### Computed Debye temperature and elastic constant C44 of crystals that contain platinum

The table below covers 12 crystals that contain platinum. Its columns give the Debye temperature and elastic constant C44. None of these values was measured. They come from PBE calculations in SIESTA.

```
crystal      structure  elastic Debye temperature (K)  C44 (GPa)
Cs2PtI6          Fm-3m                          104.7          8
Cs2PtCl6         Fm-3m                          155.6         10
HfPt         CsCl type                          180.3         50
ZrPtSn    half-Heusler                          293.1         68
Pt3Sn       Cu3Au type                          239.9         69
Pd3Pt       Cu3Au type                          251.1         76
LaPt2      cubic Laves                          263.1         81
GaPt3       Cu3Au type                          278.0         91
TiPtSi    half-Heusler                          362.0         93
YPt2       cubic Laves                          295.6         95
PtP2              Pa-3                          482.2         98
AlPt3       Cu3Au type                          308.7        112
```

Crystals with a higher Debye temperature tend to have a higher elastic constant C44 as well. Take ZrPtSn and Pd3Pt. The Debye temperature of ZrPtSn is higher, 293.1 K against 251.1 K. But its elastic constant C44 is lower, 68 GPa against 76 GPa. The elastic constant C44 spans a range from 8 GPa for Cs2PtI6 to 112 GPa for AlPt3.